## Computed formation energy and mean nearest-neighbour distance of selected crystals that contain zirconium

Listed here are 14 crystals that contain zirconium together with their formation energy and mean nearest-neighbour distance. The values come from RPBE calculations run in SIESTA. The column for mean atomic mass needs no calculation, since the formula determines it.

```
crystal	formation energy (eV/atom)	mean atomic mass (u)	mean nearest-neighbour distance (Å)
ZrHfO4 (Cmmm)	-3.45	56	2.1175
ZrO2 (P4_2/mnm)	-3.41	41	2.1275
Ba2ZrHfO6 (I4/m)	-3.29	64	2.2968
ZrHfO4 (P4/nbm)	-3.27	56	2.0963
LiScZrHfO6 (I-4)	-2.96	42	2.1543
ZrHfSi2O8 (Immm)	-2.74	38	1.8781
ZrWO4F2 (Pmmm)	-2.65	47	1.9440
ZrN (rock salt)	-1.78	53	2.3121
ZrHfCN (P3m1)	-1.24	74	2.3192
Zr3Ti2Si3 (P6_3/mcm)	-0.85	57	2.7216
ZrNb3Si4 (Pm)	-0.63	60	2.5483
ZrTa3Si4 (Pm)	-0.51	93	2.5406
ZrV3Si4 (Pm)	-0.46	45	2.4850
ZrTaSi2 (Pmmm)	-0.34	82	2.6789
```

The highest formation energy in the table belongs to ZrTaSi2, at -0.34 eV/atom, and the lowest to ZrHfO4 (Cmmm), at -3.45 eV/atom. In most cases, a crystal whose formation energy is higher also has a larger mean nearest-neighbour distance. Compare ZrHfSi2O8 with ZrO2: the formation energy is -2.74 eV/atom for ZrHfSi2O8 and -3.41 eV/atom for ZrO2, so ZrHfSi2O8 has the higher formation energy. Its mean nearest-neighbour distance, however, is smaller, 1.8781 Å against 2.1275 Å. ZrWO4F2 and Ba2ZrHfO6 also run against the tendency: ZrWO4F2 has the higher formation energy (-2.65 eV/atom against -3.29 eV/atom), yet its mean nearest-neighbour distance is smaller (1.9440 Å against 2.2968 Å). Replacing one element by the next in its group moves the formation energy up at some steps and down at others (ZrV3Si4 -0.46 eV/atom, ZrNb3Si4 -0.63 eV/atom, ZrTa3Si4 -0.51 eV/atom). Of the crystals listed, 7 contain oxygen. Their mean formation energy is -3.11 eV/atom, compared with -0.83 eV/atom for the others.